This table gives 16 point defects in crystals that contain indium and their maximum atomic spin moment and substitution energy. All values come from PBEsol calculations run in VASP 6.6.1.

| crystal | crystal structure | defect | max. spin moment of an atom (μB) | substitution energy (eV) |
|---|---|---|---|---|
| ScIn3O6 | R3 | Ca-doped, cell of 40 atoms | 0.1 | 4.0 |
| AlGaIn2O6 | Cm | Zn-doped, cell of 30 atoms | 0.2 | 1.6 |
| NaInSe2 | R-3m | As-doped, cell of 28 atoms | 0.2 | 2.2 |
| InGaZnO4 | R3m | Li-doped, cell of 49 atoms | 0.2 | 3.3 |
| Al2GaInO6 | Cm | Pb-doped, cell of 40 atoms | 0.2 | 2.9 |
| AlInO3 | R3c | Pb-doped, cell of 40 atoms | 0.2 | 2.4 |
| Al3InO6 | R3 | Ge-doped, cell of 40 atoms | 0.3 | 5.7 |
| ZnIn4CdO8 | F-43m | N-doped, cell of 28 atoms | 0.4 | 4.7 |
| InAgS2 | I-42d | Pt-doped, cell of 32 atoms | 0.5 | 1.4 |
| Cs2LiInCl4 | P4mm | Se-doped, cell of 32 atoms | 0.5 | 3.4 |
| AlGa4InP6 | P3m1 | Ti-doped, cell of 36 atoms | 0.7 | 0.4 |
| PrInPt4 | F-43m | Pb-doped, cell of 24 atoms | 1.8 | 0.6 |
| InNi3 | Cu3Au type | Mn-doped, cell of 32 atoms | 2.9 | 0.2 |
| In2FeS4 | spinel | O-doped, cell of 28 atoms | 3.4 | -1.1 |
| MnInO3 | P6_3/mmc | Cd-doped, cell of 30 atoms | 3.5 | 1.4 |
| InCuSe2 | I-42d | Gd-doped, cell of 32 atoms | 6.8 | -2.2 |

Crystals with a higher substitution energy mostly have a smaller maximum atomic spin moment. Se-doped Cs2LiInCl4 goes against this tendency when set beside Zn-doped AlGaIn2O6. Its substitution energy is higher (3.4 eV against 1.6 eV). Its maximum atomic spin moment is larger (0.5 μB against 0.2 μB). Gd-doped InCuSe2 has the largest maximum atomic spin moment in the table (6.8 μB). The smallest belongs to Ca-doped ScIn3O6 (0.1 μB).

The defect energies assume neutral defects. Atoms are exchanged with the pure elements.